Crystals of two elements: effective hole mass, band gap, phonon-limited hole mobility at 300 K and effective electron mass

VASP 6.6.1 calculations with r2SCAN+D3(BJ) supplied the effective hole mass, band gap, phonon-limited hole mobility at 300 K and effective electron mass of the 6 crystals of two elements tabulated below. Mobilities combine HSE06 bands (VASP) with GGA electron–phonon couplings (Quantum ESPRESSO).

```
crystal  structure  hole mass (mₑ)  band gap (eV)  hole mobility at 300 K (cm²/(V s))  electron mass (mₑ)
HfSe2    CdI2 type           0.326          0.819                                  87                0.49
InSe           R3m           0.221          0.822                                 126                0.12
WS2       P6_3/mmc           0.641          1.125                                 874                0.53
GaS           R-3m           0.459          1.976                                  66                0.51
SiSe2         Ibam           1.303          2.056                                  33                0.67
SiS2          Ibam           1.559          3.142                                  26                0.87
```

The band gap and the phonon-limited hole mobility at 300 K mostly move in opposite directions in this table. WS2 runs against this tendency: its band gap of 1.125 eV is larger than that of HfSe2 (0.819 eV), yet its phonon-limited hole mobility at 300 K, 874 cm²/(V s), is higher than the 87 cm²/(V s) of HfSe2. In this set the phonon-limited hole mobility at 300 K is highest for WS2 (874 cm²/(V s)) and lowest for SiS2 (26 cm²/(V s)).